### Table of minimum direct gap, ionisation energy, electron affinity and surface energy for films with (010) faces

This table contains calculated minimum direct gap, ionisation energy, electron affinity and surface energy for 6 films with (010) faces. Method: PBEsol. Code: unnamed code.

```
crystal	crystal structure	film	minimum direct gap (eV)	ionisation energy (eV)	electron affinity (eV)	surface energy (J/m²)
GaHO2(010)	Pnma	5.9 Å	2.971	7.423	4.45	1.12
ThZrTiO6(010)	Cm	5.8 Å	3.233	6.045	2.83	1.04
Li3AlGa2O6(010)	Cm	13.8 Å	1.667	5.961	4.29	0.79
La2ScInO6(010)	P2_1/c	5.7 Å	2.980	4.991	2.01	1.13
Pb2TeSe(010)	C2/m	4.4 Å	1.340	4.751	3.51	0.25
SnPb4TeSe4(010)	R3m	6.5 Å	0.537	4.476	4.07	0.49
```

La2ScInO6(010) has the highest surface energy in the table, 1.13 J/m². The lowest is that of Pb2TeSe(010), 0.25 J/m². Crystals with a higher surface energy tend to have a larger minimum direct gap. Counter to this, GaHO2(010) combines a higher surface energy than ThZrTiO6(010) (1.12 J/m² against 1.04 J/m²) with a smaller minimum direct gap (2.971 eV against 3.233 eV).